### Computed estimated Vickers hardness, transverse speed of sound and maximum zone-centre phonon frequency without LO shift across crystals that contain arsenic

This table contains 10 crystals that contain arsenic and their estimated Vickers hardness, transverse speed of sound and maximum zone-centre phonon frequency without LO shift, each calculated with PBE in GPAW 26.7.0.

| crystal | structure | estimated Vickers hardness (GPa) | transverse speed of sound (km/s) | max. phonon at Γ, no LO shift (cm⁻¹) |
|---|---|---|---|---|
| Al5AsP4 | I-4 | 6.8 | 4.186 | 423.0 |
| Al3AsP2 | P3m1 | 6.7 | 4.001 | 427.2 |
| Al3As2P | P3m1 | 6.3 | 3.619 | 420.4 |
| In2BAsP2 | Imm2 | 6.5 | 2.988 | 679.5 |
| InBAs2 | P-4m2 | 6.4 | 2.775 | 561.5 |
| AlGa2Sb2As | Imm2 | 4.8 | 2.554 | 328.6 |
| Ga2SbAs | P-4m2 | 4.9 | 2.509 | 228.0 |
| In3AsP2 | Imm2 | 4.5 | 2.462 | 311.8 |
| In2AsP | P-4m2 | 4.2 | 2.361 | 280.8 |
| InAs | wurtzite | 3.8 | 2.154 | 202.6 |

- The estimated Vickers hardness ranges from 3.8 GPa for InAs to 6.8 GPa for Al5AsP4.
- The transverse speed of sound and the estimated Vickers hardness generally rise together across the table.
- The tendency does not hold for Al3As2P and In2BAsP2. Although Al3As2P has the higher transverse speed of sound, 3.619 km/s compared with 2.988 km/s, its estimated Vickers hardness of 6.3 GPa is lower than the 6.5 GPa of In2BAsP2.
- The 4 crystals that contain aluminium have a mean estimated Vickers hardness of 6.2 GPa, the others one of 5.0 GPa.